We calculated the surface energy, density of states near the Fermi level and mean nearest-neighbour distance of 9 films with (100) faces with PBEsol, using GPAW, and list them in the table.

```
crystal         crystal structure    film  surface energy (J/m²)  DOS within 0.2 eV of the Fermi level (states/eV per atom)  mean nearest-neighbour distance (Å)
Hf4ZnAu(100)                 C2/m  11.4 Å                    2.8                                                        1.4                               2.8559
TiTa(100)                    Cmmm   8.1 Å                    2.2                                                        1.4                               2.7312
Ti2SeS(100)                  Imm2   4.9 Å                    1.5                                                        0.9                               2.4527
MnP(100)                     Pnma   5.1 Å                    2.8                                                        0.7                               2.2791
SrPtGe3(100)                 I4mm   4.5 Å                    0.9                                                        0.7                               2.6467
Ba3Al2Si2(100)               Immm   6.4 Å                    0.8                                                        0.6                               2.8592
MnCoGe2(100)                 C2/m   5.5 Å                    1.9                                                        0.6                               2.4079
SrAg2As2(100)              P4/nmm   6.6 Å                    0.8                                                        0.5                               2.7426
Cu2AgSn(100)               Pmn2_1   4.4 Å                    0.9                                                        0.4                               2.6247
```

Crystals with a higher density of states near the Fermi level tend to have a higher surface energy as well. Not every pair fits, however. Compared with MnCoGe2(100), SrPtGe3(100) has the higher density of states near the Fermi level, 0.7 states/eV per atom against 0.6 states/eV per atom, and still its surface energy of 0.9 J/m² is lower than the 1.9 J/m² of MnCoGe2(100).